Crystals that contain hafnium: Young's modulus and formation energy

Listed here are 11 crystals that contain hafnium together with their Young's modulus and formation energy. The calculations used PET-MAD-S 1.6+D3(BJ) as implemented in UPET.

```
crystal,structure,Young's modulus (GPa),formation energy (eV/atom)
ZrHfCl8,P2,20,-2.160
HfS2,CdI2 type,58,-1.902
ZrHfBr7Cl,P1,19,-1.859
ZrHfBr8,P2,19,-1.815
ZrHfTiS6,R3,65,-1.787
Hf3Se2S4,P3m1,48,-1.781
ZrHf2Se4S2,Cm,53,-1.667
Hf2TiSnS8,Cm,57,-1.480
ZrHfI8,P2,20,-1.353
ZrHf3Te3Se5,Pm,50,-1.351
HfPtSe4,C2/m,41,-0.968
```

Sorting the table by Young's modulus leaves the formation energy without any clear pattern. A mean formation energy of −1.442 eV/atom holds for the 4 crystals that contain selenium, against −1.765 eV/atom for the rest.